For 6 crystals that contain beryllium, we calculated the mean nearest-neighbour distance, Young's modulus and density of states near the Fermi level with PBEsol, using GPAW 26.7.0, and collect the results in the following table.

\begin{tabular}{lrrr}
\hline
crystal & mean nearest-neighbour distance (Å) & Young's modulus (GPa) & DOS within 0.2 eV of the Fermi level (states/eV per atom) \\
\hline
BeFeNiSi (F-43m) & 2.3233 & 306 & 0.5 \\
TaBeSi (P6\_3/mmc) & 2.3012 & 305 & 0.3 \\
TiBeSi (P6\_3/mmc) & 2.2964 & 260 & 0.3 \\
BeAu (CsCl type) & 2.5459 & 145 & 0.2 \\
BeGeAsP (R3m) & 2.2376 & 127 & 0.1 \\
BeCuS2 (P-4m2) & 2.1303 & 94 & 0.5 \\
\hline
\end{tabular}

Looking down the table, one sees that the mean nearest-neighbour distance mostly follows the Young's modulus: crystals with a higher Young's modulus usually have a larger mean nearest-neighbour distance. A comparison of TaBeSi with BeAu runs against this tendency: TaBeSi has a higher Young's modulus (305 GPa against 145 GPa), and yet its mean nearest-neighbour distance, 2.3012 Å, is smaller than the 2.5459 Å of BeAu. The mean Young's modulus is 290 GPa for the 3 crystals that contain silicon and 122 GPa for all other entries. Among the crystals in the table, BeFeNiSi has the highest Young's modulus (306 GPa) and BeCuS2 has the lowest Young's modulus (94 GPa).